## Comparing films with (010) faces by work function and density of states near the Fermi level

For 12 films with (010) faces, the table gives the work function and density of states near the Fermi level as calculated with PBEsol. The calculations were run in the unnamed plane-wave code.

| crystal | crystal structure | film | work function (eV) | DOS within 0.2 eV of the Fermi level (states/eV per atom) |
|---|---|---|---|---|
| RhIr3(010) | C2/m | 5.4 Å | 5.014 | 1.9 |
| HfTi(010) | Cm | 4.6 Å | 3.432 | 1.6 |
| TiNbB2(010) | Amm2 | 4.9 Å | 3.965 | 1.0 |
| TiSiGe(010) | Fdd2 | 8.6 Å | 3.863 | 0.9 |
| Y2AlRe2Sb(010) | Amm2 | 6.3 Å | 3.908 | 0.7 |
| Al5Ni2Cu3(010) | Cm | 4.0 Å | 4.612 | 0.5 |
| Pd2SiGe(010) | Pmc2_1 | 12.3 Å | 4.374 | 0.4 |
| Pt2SiGe(010) | Pmc2_1 | 18.0 Å | 4.707 | 0.4 |
| Ba6NO3F2(010) | C2/m | 5.9 Å | 1.975 | 0.4 |
| CoNi2RuSi4(010) | – | 12 Å, Ru at the surface | 4.328 | 0.4 |
| Zr2HfN3(010) | Immm | 6.8 Å | 2.260 | 0.3 |
| Hf2TiC3(010) | Cmmm | 20.3 Å | 4.277 | 0.1 |

There is no clear connection here between the density of states near the Fermi level and the work function.